Mean nearest-neighbour distance and surface energy computed for films that contain copper

Calculated mean nearest-neighbour distance and surface energy of 7 films that contain copper (PET-OMat-S+D3(BJ), UPET 0.3.1).

```
crystal         crystal structure    film  mean nearest-neighbour distance (Å)  surface energy (J/m²)
Cu2O(111)                   Pn-3m  12.4 Å                               1.8354                    1.2
InCuO2(10-10)                R-3m   5.7 Å                               1.8740                    1.5
In2CuAuO4(010)               C2/m   5.0 Å                               1.9744                    1.1
CuCl(110)             zinc blende   5.6 Å                               2.2557                    0.2
CuInS2(110)                 I-42d   7.8 Å                               2.2963                    0.7
AlCuTe2(110)                I-42d   4.2 Å                               2.5609                    0.5
CuAuI2(11-20)                P3m1   6.7 Å                               2.5831                    0.2
```

The largest mean nearest-neighbour distance belongs to CuAuI2(11-20), at 2.5831 Å. The smallest mean nearest-neighbour distance belongs to Cu2O(111), at 1.8354 Å. In most cases a crystal with a higher surface energy has a smaller mean nearest-neighbour distance. Compared with CuCl(110), AlCuTe2(110) has the higher surface energy (0.5 J/m² against 0.2 J/m²), yet its mean nearest-neighbour distance of 2.5609 Å is larger than the 2.2557 Å of CuCl(110).